### Crystals that contain beryllium and their density, shortest interatomic distance and volume per atom

This table presents the density, shortest interatomic distance and volume per atom of 6 crystals that contain beryllium. The values were computed with r2SCAN using the unnamed plane-wave code.

| crystal | structure | density (g/cm³) | shortest distance (Å) | volume per atom (Å³) |
|---|---|---|---|---|
| Be2Si | Fm-3m | 2.08 | 2.29 | 12.29 |
| BeS | zinc blende | 2.36 | 2.11 | 14.43 |
| BeO | wurtzite | 3.03 | 1.64 | 6.85 |
| BeSe | zinc blende | 4.25 | 2.23 | 17.19 |
| BeTe | zinc blende | 5.01 | 2.45 | 22.63 |
| BeTe | rock salt | 5.86 | 2.69 | 19.37 |

As a rule, those crystals whose density is higher also have a volume per atom that is larger. An exception is BeO compared with Be2Si. Its density is higher: 3.03 g/cm³ versus 2.08 g/cm³. Its volume per atom is smaller: 6.85 Å³ versus 12.29 Å³. In terms of atomic quantities, density is the ratio of mean atomic mass to volume per atom. A factor of 1.6605 converts this ratio from u per Å³ to g/cm³. A steady rise in the density is seen down the group in the series BeS 2.36 g/cm³, BeSe 4.25 g/cm³, BeTe (zinc blende) 5.01 g/cm³.